Here we have 12 films that contain tellurium. For each one the table gives the band gap, surface energy, electron affinity and mean nearest-neighbour distance. These are calculated values, from r2SCAN runs in the unnamed plane-wave code.

| crystal | crystal structure | film | band gap (eV) | surface energy (J/m²) | electron affinity (eV) | mean nearest-neighbour distance (Å) |
|---|---|---|---|---|---|---|
| ZnHgTeSe(11-20) | P3m1 | 6.4 Å | 1.822 | 0.124 | 3.80 | 2.54 |
| CdHg2Te2Se(11-20) | P3m1 | 4.6 Å | 1.786 | 0.156 | 3.64 | 2.68 |
| HgZnTe2(11-20) | R3m | 4.4 Å | 1.918 | 0.163 | 3.53 | 2.63 |
| Cd2Hg2Te3Se(11-20) | R3m | 4.6 Å | 1.812 | 0.170 | 3.66 | 2.70 |
| Ag2SiTe3(010) | Cmc2_1 | 3.8 Å | 1.463 | 0.213 | 3.83 | 2.53 |
| MgCd4Te4S(010) | Cm | 4.6 Å | 2.595 | 0.262 | 3.28 | 2.64 |
| Cu2SnTe3(100) | Imm2 | 4.3 Å | 0.459 | 0.314 | 4.20 | 2.55 |
| MgZn2Te3(100) | Imm2 | 10.9 Å | 2.438 | 0.330 | 3.19 | 2.64 |
| Mg2Cd3Te3Se2(010) | Cm | 8.9 Å | 2.326 | 0.344 | 3.57 | 2.64 |
| ZnTe(11-20) | P6_422 | 5.0 Å | 1.384 | 0.375 | 3.70 | 2.57 |
| Cd4TeS3(11-20) | R-3m | 3.9 Å | 1.429 | 0.397 | 4.03 | 2.52 |
| Sc6TeO12(11-20) | R-3 | 9.2 Å | 3.794 | 1.443 | 1.67 | 1.96 |

Start with the extremes. Sc6TeO12(11-20) has the largest band gap in the table, at 3.794 eV. Cu2SnTe3(100) has the smallest, at 0.459 eV. The electron affinity and the band gap tend to move in opposite directions in this table. A crystal with a larger electron affinity will most often have a smaller band gap. A few may break the pattern. Here is a case that breaks the rule. ZnHgTeSe(11-20) has an electron affinity of 3.80 eV, CdHg2Te2Se(11-20) one of 3.64 eV. So the electron affinity is larger for ZnHgTeSe(11-20). Its band gap is 1.822 eV, though, and that is larger than 1.786 eV for CdHg2Te2Se(11-20).